The table below lists the band gap, ionisation energy and electron affinity of 8 films that contain tellurium, all calculated with LDA in GPAW. Before these calculations, the structures were relaxed with a different method, PBE.

```
crystal           crystal structure                    film  band gap (eV)  ionisation energy (eV)  electron affinity (eV)
MgTe(11-20)                wurtzite                  11.5 Å          2.437                   6.045                     3.6
Cd3Te2S(100)                  I-4m2                   9.1 Å          1.059                   5.581                     4.5
BeCdHgTe3(11-20)               P3m1                   8.9 Å          1.163                   5.462                     4.3
CdPbTeSe(11-20)                 R3m                   8.7 Å          1.558                   5.270                     3.7
YTeF(100)                    P4/nmm                   8.1 Å          1.337                   5.206                     3.9
CdHgTeS(11-20)                    –  8 Å, Te at the surface          0.668                   5.040                     4.4
GeSnTeS(11-20)                  R3m                   6.3 Å          0.585                   5.033                     4.4
InTe(101)                    I4/mcm                   8.3 Å          0.483                   4.619                     4.1
```

Of all the crystals in the table, MgTe(11-20) has the highest ionisation energy, 6.045 eV, and InTe(101) the lowest, 4.619 eV. If we compare two crystals, the one with the larger band gap will in most cases also have the higher ionisation energy. CdPbTeSe(11-20) and Cd3Te2S(100) go against this. Although CdPbTeSe(11-20) has the larger band gap of the two (1.558 eV and 1.059 eV), its ionisation energy of 5.270 eV is lower than the 5.581 eV of Cd3Te2S(100).